The table lists the change in volume per atom, substitution energy and distance to the site's neighbours of 13 molybdenum-doped crystals, which I calculated with PET-OMat-S in UPET.

```
crystal      crystal structure                                                                defect  change in volume (%)  substitution energy (eV)  mean distance to neighbours (Å)
AlP                zinc blende                                            Mo-doped, cell of 54 atoms                  0.18                       3.0                            2.410
TaNbC2                   P-3m1                                            Mo-doped, cell of 32 atoms                 -0.64                       0.8                            2.141
W3Si5Ge                   Fmm2                                            Mo-doped, cell of 27 atoms                 -0.06                      -0.5                            2.643
TaP                    WC type  Mo-doped, −1.2% biaxial strain in the (0001) plane, cell of 36 atoms                 -0.31                       0.7                            2.508
ZrWC                      P3m1                                            Mo-doped, cell of 27 atoms                 -1.53                       0.8                            2.181
TiPt3               Cu3Au type                                            Mo-doped, cell of 32 atoms                  0.31                       3.0                            2.794
Ti3Ta3Al2C4              P-3m1                                            Mo-doped, cell of 48 atoms                 -0.37                       1.1                            2.229
ScFeGe                   P-62m                                            Mo-doped, cell of 27 atoms                  1.55                       0.8                            2.626
TaV4Cr                   F-43m                                            Mo-doped, cell of 24 atoms                 -0.66                       0.4                            2.914
ZrZn2              cubic Laves                                            Mo-doped, cell of 24 atoms                 -2.37                       1.0                            3.036
WS3                  ReO3 type                                            Mo-doped, cell of 32 atoms                 -0.03                       0.1                            2.344
Hf2NbCN2                  P3m1                                            Mo-doped, cell of 24 atoms                 -0.91                       3.0                            2.276
Tc                         fcc                                            Mo-doped, cell of 27 atoms                  0.43                       0.3                            2.769
```

Across these crystals, the substitution energy shows no clear dependence on the distance to the site's neighbours. With a distance to the site's neighbours of 2.794 Å for Mo-doped TiPt3 and 2.769 Å for Mo-doped Tc, the two are close, yet the substitution energy differs clearly: 3.0 eV against 0.3 eV.

All defects are neutral. Their energies are for atoms exchanged with the pure elements.